Calculated Debye temperature, elastic constant C11 and lattice parameter a for crystals with the antifluorite structure

The Debye temperature, elastic constant C11 and lattice parameter a of 8 crystals with the antifluorite structure were computed in SIESTA 5.4.2 at the LDA level and are listed here.

<table>
<tr><th>crystal</th><th>elastic Debye temperature (K)</th><th>C11 (GPa)</th><th>a (Å)</th></tr>
<tr><td>Zn2Si</td><td>280.5</td><td>118</td><td>5.75</td></tr>
<tr><td>Ir2P</td><td>358.2</td><td>666</td><td>5.51</td></tr>
<tr><td>Ga2Au</td><td>166.2</td><td>110</td><td>6.05</td></tr>
<tr><td>Mg2Cu</td><td>219.3</td><td>83</td><td>6.14</td></tr>
<tr><td>Mg2Pb</td><td>243.9</td><td>72</td><td>6.79</td></tr>
<tr><td>Al2Co</td><td>488.7</td><td>216</td><td>5.56</td></tr>
<tr><td>Ga2Pd</td><td>200.7</td><td>132</td><td>5.86</td></tr>
<tr><td>In2Pd</td><td>216.2</td><td>132</td><td>6.31</td></tr>
</table>

At 666 GPa, the elastic constant C11 of Ir2P is the highest in the set, and at 72 GPa, that of Mg2Pb is the lowest. As the lattice parameter a increases, the elastic constant C11 mostly decreases.

Compare In2Pd with Ga2Au: the lattice parameter a is 6.31 Å against 6.05 Å, while the elastic constant C11 is 132 GPa against 110 GPa, so In2Pd has the higher elastic constant C11 despite the larger lattice parameter a. With almost equal lattice parameters a of 5.51 Å and 5.56 Å, the crystals Ir2P and Al2Co still differ in elastic constant C11, at 666 GPa and 216 GPa.